Computed band gap and volume per atom across crystals of space group P1

We calculate band gap and volume per atom for 12 crystals of space group P1 with PBE, using GPAW 26.7.0, and list them below. Unlike the other values, the mean atomic mass follows directly from the formula.

```
crystal,mean atomic mass (u),band gap (eV),volume per atom (Å³)
Zn4Hg5Te6S3,118.1,0.000,30.0
LiCuAgTeS3I,66.1,1.043,24.8
NaAg3Ge2S6,57.0,0.780,23.7
Al5InAs3P3,47.3,1.473,23.0
Zr2HfTiO8,44.7,3.178,11.6
CsRbSn4Br5Cl5,79.4,2.889,34.8
TaVTe5Se3,110.7,0.000,26.9
CoCuAs2P2,55.7,0.000,16.2
CsRbSb4S8,68.7,1.415,30.7
Cs2Ga2Te3S,102.5,1.669,41.5
Al7Sb3AsP3,51.6,1.232,24.8
Al5Ga7C3,43.9,0.000,19.8
```

The largest volume per atom belongs to Cs2Ga2Te3S (41.5 Å³), the smallest to Zr2HfTiO8 (11.6 Å³). Sorting by volume per atom roughly sorts by mean atomic mass too: the larger the volume per atom, the higher the mean atomic mass, on the whole. Compare Al5InAs3P3 with CoCuAs2P2: the volume per atom of Al5InAs3P3 is larger at 23.0 Å³ (against 16.2 Å³), but its mean atomic mass of 47.3 u is lower than the 55.7 u of CoCuAs2P2. A further exception involves CsRbSn4Br5Cl5 and Zn4Hg5Te6S3. Of the two, CsRbSn4Br5Cl5 has the larger volume per atom (34.8 Å³ versus 30.0 Å³) and yet the lower mean atomic mass (79.4 u versus 118.1 u).

With PBE, calculated volumes are usually a little too large, which makes the densities a little too low.